We calculated the band gap and effective electron mass of 10 crystals that contain cadmium with r2SCAN, using Quantum ESPRESSO, and collect the results here. We took the structures as relaxed with PBE and did not relax them again.

```
crystal           structure  band gap (eV)  electron mass (mₑ)
Cd2HgS3                P3m1           0.54                 0.1
MgZn2CdO4              P3m1           0.80                 0.2
Zn2CdHgS4              P3m1           0.94                 0.1
BaCd2P2               P-3m1           0.95                 0.2
Mg2ZnCdO4                Pm           1.61                 0.3
MnCdS2                   Cm           1.77                 0.2
MgCd2S3              P6_3mc           1.93                 0.2
MgZn2CdS4              P3m1           2.03                 0.2
RbCdF3     cubic perovskite           3.77                 0.4
BaCdF4               P4/mmm           4.34                 0.5
```

In this table, BaCdF4 has the largest band gap, at 4.34 eV, and Cd2HgS3 the smallest, at 0.54 eV. On the whole, a larger band gap goes with a larger effective electron mass, but not in every case. One exception is MgZn2CdS4, with a band gap of 2.03 eV and an effective electron mass of 0.2 mₑ, compared with Mg2ZnCdO4, with a band gap of 1.61 eV and an effective electron mass of 0.3 mₑ. Its band gap is larger, but its effective electron mass is smaller. Calculations of this kind do not show whether all of these crystals can be made. Some of them exist only on paper.